For 6 crystals of four elements, the onset of strong absorption, band gap and reflectance at 589 nm were calculated with SCAN+rVV10. The calculations were done in VASP 6.6.1. The table shows the results. A relaxation with r2SCAN was done first. The calculations here use the resulting structures.

| crystal | onset of absorption above 10 per μm (eV) | band gap (eV) | reflectance at 589 nm (%) |
|---|---|---|---|
| CuCNO (P6_3mc) | 3.39 | 1.61 | 13.5 |
| CuCSN (P6_3mc) | 3.29 | 2.16 | 17.5 |
| CuSeCN (P6_3mc) | 3.40 | 2.01 | 17.8 |
| CuTeCN (P6_3mc) | 2.97 | 1.50 | 19.7 |
| CaAg2SiS4 (I222) | 2.86 | 0.82 | 22.1 |
| CaAu2SiS4 (I222) | 2.96 | 1.39 | 22.7 |

CuSeCN has an onset of strong absorption of 3.40 eV. This is the highest onset of strong absorption in the table. CaAg2SiS4 has the lowest onset of strong absorption, at 2.86 eV. In most cases, a higher onset of strong absorption goes with a larger band gap. One exception can be seen when CuCNO is compared with CuCSN. CuCNO has the higher onset of strong absorption, 3.39 eV against 3.29 eV. But its band gap is smaller, 1.61 eV against 2.16 eV. A mean onset of strong absorption of 3.04 eV is found for the 3 crystals that contain sulfur. The remaining crystals give a mean of 3.25 eV.